For 6 crystals that contain nitrogen, effective electron mass and band gap were calculated with GPAW at the PBEsol level, and the results are collected below. These results rest on structures relaxed earlier with PBE.

```json
[
  {"crystal": "Y3Sc2InN6", "structure": "P3m1", "electron mass (mₑ)": 0.3, "band gap (eV)": 0.4},
  {"crystal": "NaLiN2O6", "structure": "R-3", "electron mass (mₑ)": 2.9, "band gap (eV)": 3.0},
  {"crystal": "ScAlN2", "structure": "Cm", "electron mass (mₑ)": 1.1, "band gap (eV)": 2.8},
  {"crystal": "Be2GaN2Cl", "structure": "P-6m2", "electron mass (mₑ)": 0.7, "band gap (eV)": 0.7},
  {"crystal": "Y2ScInN4", "structure": "Pmmm", "electron mass (mₑ)": 0.2, "band gap (eV)": 0.6},
  {"crystal": "Be2InN2Cl", "structure": "P-6m2", "electron mass (mₑ)": 0.2, "band gap (eV)": 0.8}
]
```

Looking across the table, effective electron mass and band gap tend to rise together, although the trend is not strict. The trend does not hold for Y3Sc2InN6 and Be2InN2Cl. Although Y3Sc2InN6 has the larger effective electron mass (0.3 mₑ against 0.2 mₑ), its band gap is smaller: 0.4 eV against 0.8 eV. On average, the band gap comes to 0.6 eV for the 3 crystals that contain indium, against 2.2 eV for the rest. For band gap, the range runs from 0.4 eV for Y3Sc2InN6 up to 3.0 eV for NaLiN2O6.